### Crystals that contain titanium: densities

Calculations with r2SCAN, performed in VASP 6.6.1, provide the densities of the 12 crystals that contain titanium gathered in the following table. The mean atomic mass listed in the table follows from the formula alone and was not computed.

```json
[
  {"crystal": "TiGeO3", "structure": "Amm2", "density (g/cm³)": 4.6, "mean atomic mass (u)": 33.70},
  {"crystal": "Ti3AlN4", "structure": "Pm-3m", "density (g/cm³)": 5.1, "mean atomic mass (u)": 28.33},
  {"crystal": "KBaTiNbO6", "structure": "F-43m", "density (g/cm³)": 5.4, "mean atomic mass (u)": 41.32},
  {"crystal": "TiVGe2", "structure": "R-3m", "density (g/cm³)": 6.2, "mean atomic mass (u)": 61.02},
  {"crystal": "TiNbCN", "structure": "I-4m2", "density (g/cm³)": 6.6, "mean atomic mass (u)": 41.70},
  {"crystal": "ZrHfTi4N6", "structure": "C2/m", "density (g/cm³)": 7.3, "mean atomic mass (u)": 45.44},
  {"crystal": "Ti3TaMn4", "structure": "Pmmm", "density (g/cm³)": 8.5, "mean atomic mass (u)": 68.04},
  {"crystal": "Ti3Ta2Cu5", "structure": "P3m1", "density (g/cm³)": 9.2, "mean atomic mass (u)": 82.32},
  {"crystal": "Hf3TiO8", "structure": "Amm2", "density (g/cm³)": 9.2, "mean atomic mass (u)": 59.28},
  {"crystal": "TiWN", "structure": "P4/nmm", "density (g/cm³)": 11.4, "mean atomic mass (u)": 81.90},
  {"crystal": "Hf3TiN4", "structure": "Cmmm", "density (g/cm³)": 12.0, "mean atomic mass (u)": 79.92},
  {"crystal": "TiW6", "structure": "Fmmm", "density (g/cm³)": 17.1, "mean atomic mass (u)": 164.42}
]
```

At one end of the range stands TiW6, with a density of 17.1 g/cm³, and at the other TiGeO3, with 4.6 g/cm³. A higher density generally goes along with a higher mean atomic mass in this set. An example of an exception is provided by ZrHfTi4N6 and TiVGe2. The density is higher for ZrHfTi4N6 (7.3 g/cm³) than for TiVGe2 (6.2 g/cm³), but the mean atomic mass is lower for ZrHfTi4N6, at 45.44 u against 61.02 u. The atoms of TiVGe2 take up more room than those of ZrHfTi4N6, at 16.402 Å³ against 10.373 Å³ per atom. Because density is mean atomic mass over volume per atom, this is why TiVGe2 is less dense even though its atoms are heavier.